Listed below are 8 crystals that contain germanium with their minimum direct gap, formation energy, volume per atom and density. All values were computed with SCAN using VASP 6.6.1.

| crystal | minimum direct gap (eV) | formation energy (eV/atom) | volume per atom (Å³) | density (g/cm³) |
|---|---|---|---|---|
| Mg4SiGeO8 (F-43m) | 4.726 | -2.8807 | 9.62 | 4.02 |
| GeO2 (I4_1/amd) | 3.683 | -1.7874 | 10.36 | 5.59 |
| Zr4NiPt3Ge4 (R3m) | 1.456 | -1.2089 | 18.57 | 9.68 |
| MgGeN2 (P3m1) | 0.469 | -0.5488 | 11.90 | 4.36 |
| MgGeN2 (R3m) | 0.503 | -0.5288 | 11.98 | 4.33 |
| Si5Ge (I-4m2) | 0.824 | 0.0115 | 20.41 | 2.89 |
| SiGe7 (P3m1) | 0.240 | 0.0190 | 22.50 | 4.95 |
| SiGe (Pmc2_1) | 0.840 | 0.0216 | 21.33 | 3.92 |

Where the volume per atom is larger, the formation energy is mostly higher too. Compare Zr4NiPt3Ge4 and MgGeN2 (P3m1). The volume per atom is larger for Zr4NiPt3Ge4 (18.57 Å³) than for MgGeN2 (P3m1) (11.90 Å³), while the formation energy is lower for Zr4NiPt3Ge4 (-1.2089 eV/atom) than for MgGeN2 (P3m1) (-0.5488 eV/atom).

For the 3 entries that contain magnesium, the mean volume per atom comes to 11.17 Å³. For the rest it is 18.63 Å³. The largest volume per atom in the table belongs to SiGe7 (22.50 Å³), the smallest to Mg4SiGeO8 (9.62 Å³).